Calculations with r2SCAN in GPAW gave the densities of states near the Fermi level of 10 crystals of three elements. These values are collected in the table. Unlike the other columns, the mean atomic mass is fixed by the formula. It was not calculated.

| crystal | mean atomic mass (u) | DOS within 0.2 eV of the Fermi level (states/eV per atom) |
|---|---|---|
| ZrTi2C3 (Immm) | 37 | 0.133 |
| AlFe5Si4 (P4/mmm) | 42 | 0.251 |
| Mg3WS6 (Fm-3m) | 45 | 0.440 |
| Al3WN2 (Imm2) | 49 | 0.395 |
| ZnCo3C (Pm-3m) | 51 | 0.640 |
| K2WCl6 (Fm-3m) | 53 | 1.152 |
| La2CuO4 (I4/mmm) | 58 | 0.150 |
| BaCu4As2 (R-3m) | 77 | 0.226 |
| Cu2PdSn (P2_1/m) | 88 | 0.340 |
| TaNb4Ru5 (P2/m) | 106 | 0.627 |

In density of states near the Fermi level, K2WCl6 leads the table with 1.152 states/eV per atom. ZrTi2C3 comes last with 0.133 states/eV per atom. Knowing the density of states near the Fermi level of a crystal in this table says little about its mean atomic mass. The mean density of states near the Fermi level is 0.662 states/eV per atom for the 3 crystals that contain tungsten. It is 0.338 states/eV per atom for the remaining ones.